The table below lists the maximum atomic spin moment and density of states near the Fermi level of 7 films with (111) faces, all calculated with r2SCAN in the unnamed plane-wave code. Before these calculations, all structures had been relaxed with PBE.

```
crystal       crystal structure                    film  max. spin moment of an atom (μB)  DOS within 0.2 eV of the Fermi level (states/eV per atom)
Ni3Pt(111)           Cu3Au type                   8.4 Å                               1.0                                                       0.95
MnNi6Pt(111)                  –  8 Å, Mn at the surface                               3.9                                                       0.86
MnPt3(111)           Cu3Au type                   6.8 Å                               4.3                                                       0.83
Ni6PtGe(111)                  –  8 Å, Ge at the surface                               0.8                                                       0.83
FeNi6Pt(111)                  –  8 Å, Fe at the surface                               3.3                                                       0.76
GaFe3(111)           Cu3Au type                   6.3 Å                               2.9                                                       0.72
Fe3Ge(111)           Cu3Au type                   8.4 Å                               2.8                                                       0.72
```

In this table the maximum atomic spin moment and the density of states near the Fermi level show no clear relation to each other. Splitting the table, the 3 crystals that contain iron come to a mean density of states near the Fermi level of 0.73 states/eV per atom, and the others to 0.87 states/eV per atom.